### How crystals of space group Cmc2_1 compare in bulk modulus, transverse speed of sound and formation energy

Here we compare 9 crystals of space group Cmc2_1 by their bulk modulus, transverse speed of sound and formation energy. Every value comes from a PBE calculation in the unnamed code.

```
crystal    bulk modulus (GPa)  transverse speed of sound (km/s)  formation energy (eV/atom)
Ag2CS3                     26                              1.42                      0.1282
Sr2YInTe5                  30                              1.71                     -1.2490
ScIn2N3                   128                              2.94                     -0.4612
Si2Ge3Sn                   63                              3.17                      0.0507
AlIn2N3                   142                              3.39                     -0.3261
Ge2N2O                     80                              3.67                     -0.4992
Si2N2O                    131                              5.86                     -1.6073
B3P2N                     203                              7.91                     -0.3904
B3PN2                     264                              8.77                     -0.5183
```

Crystals with a higher bulk modulus mostly have a higher transverse speed of sound as well. With a bulk modulus of 128 GPa, ScIn2N3 outranks Si2Ge3Sn at 63 GPa. Its transverse speed of sound, however, comes out lower: 2.94 km/s for ScIn2N3 against 3.17 km/s for Si2Ge3Sn. Between Ag2CS3, at 1.42 km/s, and B3PN2, at 8.77 km/s, lie the transverse speeds of sound of all the other crystals. Among the crystals, 6 contain nitrogen. Their mean transverse speed of sound is 5.42 km/s, against 2.10 km/s for all the others.